## Point defects in crystals that contain lanthanum: calculated substitution energy and distance to the site's neighbours

Below we give the substitution energy and distance to the site's neighbours for 6 point defects in crystals that contain lanthanum, as calculated with r2SCAN+D3(BJ) in the unnamed code.

```
crystal    crystal structure                      defect  substitution energy (eV)  mean distance to neighbours (Å)
La2O3                   Ia-3   Y-doped, cell of 40 atoms                     −0.34                            2.319
Ba2LaTaO6                R-3  Zr-doped, cell of 40 atoms                      1.78                            2.088
La3AlO                 Pm-3m   N-doped, cell of 40 atoms                      2.75                            2.489
LaYNb2O8                  C2  Mo-doped, cell of 24 atoms                      3.26                            1.861
LaAlO3                  R-3c  Ga-doped, cell of 40 atoms                      3.39                            1.949
La2BiO2               I4/mmm   S-doped, cell of 25 atoms                      4.09                            2.638
```

The substitution energy ranges from −0.34 eV for Y-doped La2O3 to 4.09 eV for S-doped La2BiO2. In this set, the substitution energy does not follow the distance to the site's neighbours in any evident way. All defects are neutral, and their energies refer to atoms exchanged with the pure elements.